# Minimum direct gaps of crystals of space group R-3m

The minimum direct gaps of 18 crystals of space group R-3m were calculated with HSE06@PBE, using GPAW 26.7.0, and are given in the table. All structures had been relaxed with PBE before these calculations. The mean atomic mass is fixed by the formula and is not a result of the runs.

```
crystal  mean atomic mass (u)  minimum direct gap (eV)
BaMgS2                  56.44                      3.6
NaTlCl2                 74.57                      4.4
Cs2BrF                  91.18                      5.5
SrCN2                   31.91                      5.3
SiSn                    73.40                      0.8
Na2HCl                  20.61                      5.1
LiPO2                   17.48                      2.6
Sr2IN                   79.04                      2.9
NaBiO2                  65.99                      2.8
Cs2BrCl                 95.29                      5.6
PbSb2O6                 60.75                      3.5
LiSbO2                  40.17                      2.2
Li4IN                   28.11                      2.9
ZrCdN2                  57.91                      3.2
LiInF4                  32.96                      6.3
AgHF2                   36.72                      3.7
NaAsF4                  28.98                      5.4
LiAsO2                  28.46                      2.7
```

Minimum direct gap and mean atomic mass are not clearly related here. Minimum direct gap averages 5.2 eV over the 4 crystals that contain fluorine and 3.4 eV over the remaining ones.